Crystals that contain vanadium: net spin moments per atom

I calculated the net spin moments per atom of 10 crystals that contain vanadium with revPBE in SIESTA, and the table below lists the results. All geometries come from an earlier relaxation with PBEsol. The mean atomic mass is fixed by the formula, so it is not part of the calculated results.

```
crystal	structure	mean atomic mass (u)	net moment per atom (μB)
VCo4Ru5	P4/mmm	79	0.73
VS2	Pa-3	38	0.51
NbVO4	I4_1md	35	0.33
TiV3O8	P2/m	27	0.25
Nb2VN3	Immm	46	0.20
Nb2VWO8	Cmm2	46	0.20
TiVO4	I4_1md	27	0.17
HfVO4	I4_1md	49	0.17
TiVO4	P-42_1m	27	0.17
LuVAg	I4mm	111	0.00
```

I find no clear relation between the net spin moment per atom and the mean atomic mass in this table. VCo4Ru5 has the largest net spin moment per atom in the table (0.73 μB), and LuVAg has the smallest net spin moment per atom (0.00 μB).